The following table gives calculated values of bulk modulus, entropy at 298 K, density of states near the Fermi level and heat capacity at 300 K for 12 crystals with the cubic Laves structure. The calculations were carried out in Quantum ESPRESSO at the PBEsol level.

```
crystal  bulk modulus (GPa)  entropy at 298 K (J/(K·mol of atoms))  DOS within 0.2 eV of the Fermi level (states/eV per atom)  isobaric heat capacity at 300 K (J/(K·mol of atoms))
TaV2                  212.5                                   30.3                                                      1.292                                                  24.0
ZrMo2                 202.9                                   31.2                                                      0.555                                                  23.9
LaIr2                 194.8                                   42.9                                                      0.562                                                  25.1
YRh2                  173.8                                   36.0                                                      0.553                                                  24.6
SrIr2                 166.8                                   43.7                                                      1.008                                                  25.8
BaPt2                 126.2                                   44.3                                                      0.575                                                  25.3
MgCu2                 108.4                                   31.1                                                      0.417                                                  24.1
SrPd2                  97.7                                   40.3                                                      0.487                                                  25.0
LaAl2                  71.9                                   32.3                                                      0.638                                                  24.1
NaAg2                  58.2                                   41.8                                                      0.277                                                  25.1
SrAl2                  51.7                                   32.7                                                      0.486                                                  24.5
NaZn2                  43.9                                   39.0                                                      0.309                                                  25.5
```

The density of states near the Fermi level spans a range from 0.277 states/eV per atom for NaAg2 up to 1.292 states/eV per atom for TaV2. A general tendency emerges from the data, in that a higher bulk modulus is usually found in crystals with a higher density of states near the Fermi level.

An exception to the trend appears when LaAl2 is compared with YRh2. The density of states near the Fermi level of LaAl2, 0.638 states/eV per atom, is higher than that of YRh2, 0.553 states/eV per atom, and still its bulk modulus is lower, 71.9 GPa against 173.8 GPa. In the results for SrIr2 and ZrMo2, the expected ordering is broken once more, as the bulk modulus of SrIr2, 166.8 GPa, is lower than the 202.9 GPa of ZrMo2, even though SrIr2 has the higher density of states near the Fermi level, with 1.008 states/eV per atom compared with 0.555 states/eV per atom.